## Calculated minimum direct gap and surface energy of films with (001) faces that contain oxygen

For 12 films with (001) faces that contain oxygen we compute the minimum direct gap and surface energy with PBE, using VASP 6.6.1, and collect the results in the table below.

```
crystal,crystal structure,film,minimum direct gap (eV),surface energy (J/m²)
CO2(001),P4_12_12,9.9 Å,5.72,-0.674
CsClO4(001),F-43m,12.1 Å,5.23,0.052
Na2SO4(001),Fddd,9.4 Å,4.65,0.300
BaWO4(001),I4_1/a,6.5 Å,4.57,0.326
CaMoO4(001),I4_1/a,11.6 Å,3.30,0.378
SiGeO4(001),P2/c,7.0 Å,2.78,1.262
SiO2(001),rutile,12.1 Å,2.42,2.583
Si2SnO6(001),C2/c,5.1 Å,1.94,1.449
AlBiO3(001),C2/m,13.5 Å,1.73,0.387
LiInO2(001),I4_1/amd,7.1 Å,1.41,0.752
TiWO4(001),P2/c,9.8 Å,0.62,0.671
SrCuO2(001),Cmcm,8.0 Å,0.55,0.695
```

For the minimum direct gap, CO2(001) marks the upper end of the table at 5.72 eV, and SrCuO2(001) marks the lower end at 0.55 eV. On the whole, the surface energy falls as the minimum direct gap rises, although the trend admits exceptions.

Compare SiO2(001) with TiWO4(001). The minimum direct gap of SiO2(001) is larger (2.42 eV against 0.62 eV), while its surface energy is higher (2.583 J/m² against 0.671 J/m²). Likewise, SiGeO4(001) reaches a larger minimum direct gap than AlBiO3(001) (2.78 eV versus 1.73 eV) and still has a higher surface energy, with 1.262 J/m² against 0.387 J/m².